For 13 crystals of space group I4/mmm I calculated the densities of states near the Fermi level with TPSS in VASP. The results are in the table that follows. I did not relax the structures in this step. They had been relaxed with PBE beforehand. The column with the mean atomic mass comes from the formula alone.

```
crystal   mean atomic mass (u)  DOS within 0.2 eV of the Fermi level (states/eV per atom)
LuPb2                    196.5                                                       0.87
FeCo2Ni2                  58.2                                                       1.09
Hf2CrN3                   75.2                                                       0.35
Ta4NbC5                   87.7                                                       0.32
Hf2RuN3                   83.3                                                       0.26
LaFe2Ge2                  79.2                                                       0.80
In                       114.8                                                       0.46
LuPd2                    129.3                                                       0.59
WN                        98.9                                                       0.39
LaRu2Ge2                  97.3                                                       0.48
FeCo2Pt2                 112.8                                                       0.83
LuAg2                    130.2                                                       0.36
Al2Mo                     50.0                                                       0.92
```

Of all entries, FeCo2Ni2 shows the highest density of states near the Fermi level (1.09 states/eV per atom), while Hf2RuN3 shows the lowest density of states near the Fermi level (0.26 states/eV per atom). There is no consistent pattern linking density of states near the Fermi level to mean atomic mass among these entries. Mean density of states near the Fermi level: 0.91 states/eV per atom for the 3 crystals that contain iron, 0.50 states/eV per atom for the others.